## Distance to the site's neighbours and change in volume per atom of point defects in crystals that contain gallium, as calculated

Let's start with the table. It holds the distance to the site's neighbours and change in volume per atom of 11 point defects in crystals that contain gallium, all computed with PET-OMat-S in UPET.

```
crystal      crystal structure                      defect  mean distance to neighbours (Å)  change in volume (%)
Ga2O3                     R-3c                    12.5% Cd                           2.2569                   4.8
GaAl3As4                  P2/m  Pb-doped, cell of 32 atoms                           2.8762                   2.7
AlGa2In2Sb5               Imm2  Pb-doped, cell of 30 atoms                           2.9826                   2.6
AlGa5N6                   P31m                     16.7% C                           1.9839                   2.1
AlGaInN3                  P3m1                    11.1% Cd                           2.2566                   1.6
ZrGa6W                    C2/m                    5.56% Ge                           2.8569                   0.4
GaIn2Sb3                 I-4m2  Si-doped, cell of 30 atoms                           2.6715                   0.1
GaAs               zinc blende  Al-doped, cell of 32 atoms                           2.4826                  -0.1
Ga2AsP                      Cm                    12.5% Si                           2.3847                  -0.2
NbGaO4                    P2/c  Mo-doped, cell of 48 atoms                           1.9975                  -0.3
GaInSe3                    R32  Si-doped, cell of 30 atoms                           2.5508                  -0.4
```

If you look for a relation between the change in volume per atom and the distance to the site's neighbours here, you won't find a clear one.